### Computed outward shift of the neighbours and maximum shift of a host atom of selected point defects in crystals that contain germanium

This table collects calculated outward shift of the neighbours and maximum shift of a host atom for 7 point defects in crystals that contain germanium. The calculations were carried out in GPAW with PBEsol.

```json
[
  {"crystal": "SiGe5", "crystal structure": "Imm2", "defect": "Ge vacancy (next to 2 Ge and 2 Si), cell of 29 atoms", "mean outward shift of neighbours (Å)": -0.380, "max. shift of a host atom (Å)": 0.44},
  {"crystal": "GeSeS", "crystal structure": "I2_12_12_1", "defect": "Se-on-S antisite, cell of 36 atoms", "mean outward shift of neighbours (Å)": 0.043, "max. shift of a host atom (Å)": 0.07},
  {"crystal": "GeTe", "crystal structure": "rock salt", "defect": "Te-on-Ge antisite, cell of 32 atoms", "mean outward shift of neighbours (Å)": 0.105, "max. shift of a host atom (Å)": 0.11},
  {"crystal": "YTiGe", "crystal structure": "P4/nmm", "defect": "Y-on-Ti antisite, cell of 24 atoms", "mean outward shift of neighbours (Å)": 0.108, "max. shift of a host atom (Å)": 0.11},
  {"crystal": "SiGe9", "crystal structure": "R3m", "defect": "Ge vacancy (site 5 of 9), cell of 29 atoms", "mean outward shift of neighbours (Å)": -0.420, "max. shift of a host atom (Å)": 0.44},
  {"crystal": "SiGeSn2C4", "crystal structure": "P-4m2", "defect": "Sn-on-Si antisite, cell of 32 atoms", "mean outward shift of neighbours (Å)": 0.194, "max. shift of a host atom (Å)": 0.20},
  {"crystal": "Ba3Ge4", "crystal structure": "Cmmm", "defect": "Ba vacancy (site 2 of 5), cell of 27 atoms", "mean outward shift of neighbours (Å)": -0.001, "max. shift of a host atom (Å)": 0.21}
]
```

The Sn-on-Si antisite in SiGeSn2C4 comes out with the largest outward shift of the neighbours in the table, 0.194 Å, whilst the Ge vacancy in SiGe9 has the smallest outward shift of the neighbours, -0.420 Å. The data suggest that the outward shift of the neighbours tends to decrease as the maximum shift of a host atom increases, even if not every crystal follows this. The Sn-on-Si antisite in SiGeSn2C4 goes against this. Its maximum shift of a host atom is larger than that of the Se-on-S antisite in GeSeS (0.20 Å against 0.07 Å), yet its outward shift of the neighbours is larger (0.194 Å against 0.043 Å). For the 3 crystals that contain silicon, the average outward shift of the neighbours comes to -0.202 Å, against 0.064 Å for the remaining crystals.